Mean nearest-neighbour distance and formation energy in crystals that contain germanium

For 18 crystals that contain germanium, mean nearest-neighbour distance and formation energy were calculated with mBEEF, using VASP 6.6.1. The results are collected below.

| crystal | structure | mean nearest-neighbour distance (Å) | formation energy (eV/atom) |
|---|---|---|---|
| ZnGeSb2 | I-42d | 2.6398 | −0.0350 |
| Si2Ge3SnN8 | Pm | 1.7829 | −0.4165 |
| SiGeO4 | I-4 | 1.6337 | −2.4874 |
| ZnGeO3 | R3c | 1.8891 | −1.6757 |
| GeSb2Te2Se2 | R-3m | 2.8871 | 0.0959 |
| Hf2SiGeO8 | I-4m2 | 1.7486 | −3.1534 |
| Li4GeO4 | Cmcm | 1.8352 | −2.2651 |
| TiGeO4 | I-4m2 | 1.8934 | −2.5575 |
| SiGe3 | P-4m2 | 2.4167 | 0.0125 |
| TiNi4Ge3 | Im-3m | 2.5208 | −0.3152 |
| GaNi4Ge3 | Im-3m | 2.5100 | −0.2063 |
| HfTi5Ge4 | P4/m | 2.6001 | −0.6810 |
| TaGe | zinc blende | 2.4923 | 1.1556 |
| HfGeO4 | I4_1/amd | 1.7991 | −2.8485 |
| PdGe | Pnma | 2.4821 | −0.5814 |
| PdGe | NiAs type | 2.5450 | −0.4793 |
| InNi4Ge3 | Im-3m | 2.5690 | −0.0727 |
| MnNi4Ge3 | Im-3m | 2.5025 | −0.2461 |

No crystal in the table exceeds the formation energy of TaGe, 1.1556 eV/atom, and none falls below that of Hf2SiGeO8, −3.1534 eV/atom. Crystals with higher formation energies mostly have larger mean nearest-neighbour distances as well.

SiGe3 and HfTi5Ge4 go against this. SiGe3 has the higher formation energy (0.0125 eV/atom against −0.6810 eV/atom), yet its mean nearest-neighbour distance, 2.4167 Å, is smaller than that of HfTi5Ge4, 2.6001 Å. A mean formation energy of −2.4979 eV/atom holds for the 6 crystals that contain oxygen. The rest average −0.1475 eV/atom.